The mean nearest-neighbour distance, transverse speed of sound and elastic constant C13 of crystals of space group P-3m1, calculated

The table gives mean nearest-neighbour distance, transverse speed of sound and elastic constant C13 for 7 crystals of space group P-3m1, calculated with PET-MAD-S 1.6 in UPET.

```
crystal	mean nearest-neighbour distance (Å)	transverse speed of sound (km/s)	C13 (GPa)
Cs2TiWI6	3.0406	1.389	13.26
Ca2NF	2.4385	3.123	19.10
MgPb2Se3	2.9344	1.927	39.95
Ba3ZrSn2O9	2.2424	3.877	89.87
Hf2TiC3	2.2601	4.133	107.45
Nb2Mo	2.8039	2.063	116.48
Nb3Mo3C2N4	2.2039	4.372	208.20
```

The smallest mean nearest-neighbour distance is that of Nb3Mo3C2N4, 2.2039 Å. The largest is that of Cs2TiWI6, 3.0406 Å. A higher transverse speed of sound tends to go with a smaller mean nearest-neighbour distance, though not in every case. One exception: Hf2TiC3 has a higher transverse speed of sound than Ba3ZrSn2O9, 4.133 km/s against 3.877 km/s, but a larger mean nearest-neighbour distance, 2.2601 Å against 2.2424 Å.